For each of 15 crystals of three elements, the table gives the Poisson's ratio, elastic constant C13, Young's modulus and maximum zone-centre phonon frequency without LO shift as calculated with MACE-MPA-0 in MACE 0.3.16.

| crystal | Poisson's ratio | C13 (GPa) | Young's modulus (GPa) | max. phonon at Γ, no LO shift (cm⁻¹) |
|---|---|---|---|---|
| GaIn4Sb5 (I-4m2) | 0.31 | 35 | 49 | 186.3 |
| Mn6AuIr (P-6m2) | −0.02 | −30 | 133 | 199.7 |
| CoCu2Mo (P4mm) | 0.35 | 131 | 134 | 210.1 |
| CoPdPt (I4mm) | 0.32 | 168 | 231 | 215.0 |
| Mn2Ni3Au3 (P-4m2) | 0.34 | 120 | 140 | 227.7 |
| Ga5SbAs4 (R3m) | 0.28 | 30 | 73 | 244.6 |
| Co2NiRh (R-3m) | 0.28 | 108 | 273 | 246.7 |
| Sc2AlCo (P4/mmm) | 0.27 | 69 | 123 | 258.9 |
| InCu3S3 (R-3) | 0.31 | 35 | 62 | 265.5 |
| Al2CuAg (R3m) | 0.35 | 67 | 82 | 284.9 |
| NiMoSi2 (P4/mmm) | 0.39 | 207 | 172 | 285.7 |
| Al5As4P (I-4m2) | 0.31 | 72 | 97 | 403.7 |
| TaNbC (P-3m1) | 0.32 | 172 | 277 | 563.6 |
| Zr3Hf2O10 (I4/mmm) | 0.33 | 88 | 240 | 690.1 |
| WTeO6 (P4/mmm) | 0.23 | 13 | 273 | 797.5 |

Of the crystals listed, NiMoSi2 has the highest elastic constant C13 (207 GPa) and Mn6AuIr the lowest elastic constant C13 (−30 GPa). The elastic constants C13 and Poisson's ratios broadly rise together: crystals with a higher elastic constant C13 mostly show a higher Poisson's ratio. CoPdPt is an exception: its elastic constant C13 is higher than that of Al2CuAg (168 GPa against 67 GPa), yet its Poisson's ratio is lower (0.32 against 0.35). Averaged over the 3 crystals that contain nickel, the elastic constant C13 is 145 GPa. For the others the mean is 71 GPa.